Table 1 lists the minimum direct gap, effective hole mass and mean nearest-neighbour distance of 9 crystals of four elements. I calculated all values with LDA in VASP.

| crystal | structure | minimum direct gap (eV) | hole mass (mₑ) | mean nearest-neighbour distance (Å) |
|---|---|---|---|---|
| Be3CdSe3S | R3m | 2.47 | 0.5 | 2.218 |
| RbKH4N2 | Pm | 2.16 | 1.4 | 1.465 |
| AlB2PN2 | I-4m2 | 1.12 | 0.4 | 1.754 |
| CaHfAl2O6 | R32 | 3.97 | 0.9 | 1.912 |
| AlCdS2Cl | P2/m | 1.56 | 0.8 | 2.417 |
| LaYAl2O6 | P-3m1 | 3.83 | 1.7 | 1.930 |
| BaSrHf2O6 | R3m | 3.60 | 1.2 | 2.210 |
| ZrTi2Pb3O9 | P4mm | 1.79 | 0.5 | 2.037 |
| Hf2AgIrSn2 | R3m | 1.24 | 0.4 | 2.675 |

I observe a general tendency for the minimum direct gap to be larger in crystals whose effective hole mass is larger, with some exceptions. I find a departure from this tendency in RbKH4N2 and CaHfAl2O6. The effective hole mass is 1.4 mₑ for RbKH4N2 and 0.9 mₑ for CaHfAl2O6, so it is larger for RbKH4N2, yet the minimum direct gap of RbKH4N2, 2.16 eV, is smaller than the 3.97 eV of CaHfAl2O6.